Films that contain carbon: ionisation energy and minimum direct gap

Here are calculated values for 12 films that contain carbon, covering ionisation energy and minimum direct gap, obtained with PBE0@PBE using GPAW. These calculations start from structures that had already been relaxed with PBEsol.

```
crystal           crystal structure                    film  ionisation energy (eV)  minimum direct gap (eV)
SiCO4(110)                   C222_1                   4.4 Å                  10.374                    9.232
Li2CO3(001)                    C2/c                  11.2 Å                   7.970                    7.723
CO2(0001)                    P3_121                   7.7 Å                  11.032                    8.594
RbC2N3(100)                       –   9 Å, N at the surface                   7.398                    6.399
RbAsC2N2(100)                     –  9 Å, As at the surface                   5.471                    3.900
ZrSiC2(11-20)                P6_3mc                   8.2 Å                   4.385                    2.429
BaCSNCl(010)                 P2_1/m                   9.1 Å                   6.751                    6.021
RbPC2N2(100)                      –   9 Å, P at the surface                   6.061                    4.556
Rb4PdPtC4(11-20)              P-3m1                   5.3 Å                   2.548                    2.118
NaC(110)                   I4_1/acd                   4.7 Å                   5.966                    5.518
CsCSN(100)                     Pnma                   4.0 Å                   6.983                    5.969
SiC(10-10)                   P6_3mc         5.3 Å, H-capped                   6.105                    4.888
```

The minimum direct gap spans from 2.118 eV for Rb4PdPtC4(11-20) up to 9.232 eV for SiCO4(110). As a rough rule in this table, the ionisation energy is higher for crystals whose minimum direct gap is larger, although not every pair follows it. One pair that goes against the trend is SiCO4(110) and CO2(0001). The minimum direct gap is 9.232 eV for SiCO4(110) and 8.594 eV for CO2(0001), while the ionisation energy is 10.374 eV and 11.032 eV, so the ionisation energy of SiCO4(110) is lower despite its larger minimum direct gap.